For 9 crystals of two elements, the bulk modulus and estimated Vickers hardness were calculated with PET-OMAD-S using UPET. The results are tabulated below.

| crystal | structure | bulk modulus (GPa) | estimated Vickers hardness (GPa) |
|---|---|---|---|
| Ge5Sn3 | P-43m | 52.0 | 3.82 |
| SiSn | P3m1 | 57.3 | 4.18 |
| AlAs | P4_2/mnm | 61.9 | 2.55 |
| SiGe | zinc blende | 76.6 | 6.99 |
| Si3Ge | P3m1 | 82.1 | 7.22 |
| Si7Ge | P-4m2 | 85.1 | 7.45 |
| Si9Ge | I-4 | 85.5 | 7.49 |
| BAs | wurtzite | 141.0 | 15.97 |
| AlN | wurtzite | 193.0 | 17.68 |

Crystals with a higher bulk modulus mostly had a higher estimated Vickers hardness as well. Against this, AlAs had a higher bulk modulus than Ge5Sn3 (61.9 GPa and 52.0 GPa), while its estimated Vickers hardness was lower (2.55 GPa and 3.82 GPa). AlN had the highest bulk modulus, at 193.0 GPa, and Ge5Sn3 the lowest, at 52.0 GPa.